# Calculated band gaps of crystals of two elements

Using PySCF with B3LYP, we obtained the band gaps of 11 crystals of two elements, listed below. The geometries used here come from earlier relaxations with r2SCAN. The mean atomic mass comes from the formula alone and needs no calculation.

| crystal | mean atomic mass (u) | band gap (eV) |
|---|---|---|
| Ge5C3 (P-43m) | 49.90 | 0.68 |
| RuSb2 (Pnnm) | 114.86 | 1.07 |
| CdAs2 (I4_122) | 87.42 | 1.20 |
| GeTe (R3m) | 100.11 | 1.31 |
| CdTe (wurtzite) | 120.00 | 1.67 |
| SiSn (zinc blende) | 73.40 | 1.68 |
| PbTe (rock salt) | 167.40 | 1.76 |
| CsAu (CsCl type) | 164.94 | 1.83 |
| Li3P (P6_3/mmc) | 12.95 | 2.11 |
| SrO (rock salt) | 51.81 | 5.31 |
| KBr (rock salt) | 59.50 | 5.88 |

Among these crystals, KBr has the largest band gap (5.88 eV) and Ge5C3 the smallest (0.68 eV). In this table, the mean atomic mass and the band gap show no clear relation.